Crystals of three elements: Debye temperature, shear modulus and volume per atom

For 10 crystals of three elements, the Debye temperature, shear modulus and volume per atom were computed at the SevenNet-l3i5 level with SevenNet. The table gives the results.

```
crystal,structure,elastic Debye temperature (K),shear modulus (GPa),volume per atom (Å³)
SiGe2Pb,P-4m2,205,19.8,27.029
MgSnP2,P3m1,287,21.4,25.807
Al3Te2S,P-3m1,300,29.8,21.805
CrCo2Se4,C2/m,315,40.0,17.461
Sc4S3O3,R32,440,37.0,16.067
TaGa6W,C2/m,184,19.3,15.515
CoIrRu2,I4/mmm,360,91.6,13.444
MnZn2Cu,P4/mmm,288,32.4,13.231
HfNbC2,P-3m1,537,138.4,12.566
NbGaO4,P2/c,498,62.2,11.090
```

- No crystal in the table exceeds the volume per atom of SiGe2Pb, and none falls below that of NbGaO4.
- Crystals with a higher shear modulus mostly have a smaller volume per atom.
- An exception appears between Al3Te2S (shear modulus 29.8 GPa, volume per atom 21.805 Å³) and TaGa6W (shear modulus 19.3 GPa, volume per atom 15.515 Å³). The shear modulus is higher for Al3Te2S, but its volume per atom is larger.
- A further exception is CrCo2Se4: its shear modulus of 40.0 GPa is higher than the 32.4 GPa of MnZn2Cu, yet its volume per atom (17.461 Å³) is larger than that of MnZn2Cu (13.231 Å³).